## Films with (010) faces that contain sulfur and their calculated mean nearest-neighbour distance, band gap, work function and surface energy

For 6 films with (010) faces that contain sulfur, the mean nearest-neighbour distance, band gap, work function and surface energy listed in the table are results of calculations carried out with VASP at the PBE level.

```
crystal,crystal structure,film,mean nearest-neighbour distance (Å),band gap (eV),work function (eV),surface energy (J/m²)
As2Te2S(010),C2/m,5.8 Å,2.46,0.0,4.64,0.19
HfTiS4(010),Pc,6.0 Å,2.40,0.0,5.60,0.29
CuAgS2(010),P2_1/c,4.7 Å,2.30,0.0,5.95,0.36
InS(010),Pnnm,21.4 Å,2.56,0.0,4.43,0.75
ZrCS(010),C2/m,5.4 Å,1.94,0.0,3.77,1.16
Nb2CS(010),Imm2,7.9 Å,2.26,0.0,4.41,2.26
```

The surface energy spans the range from 0.19 J/m² for As2Te2S(010) to 2.26 J/m² for Nb2CS(010). Taken together, the entries show the surface energy falling as the work function grows in most cases, so that a larger work function mostly goes with a lower surface energy. A counterexample is provided by CuAgS2(010), whose work function is larger than that of As2Te2S(010) (5.95 eV against 4.64 eV) while its surface energy is higher (0.36 J/m² against 0.19 J/m²).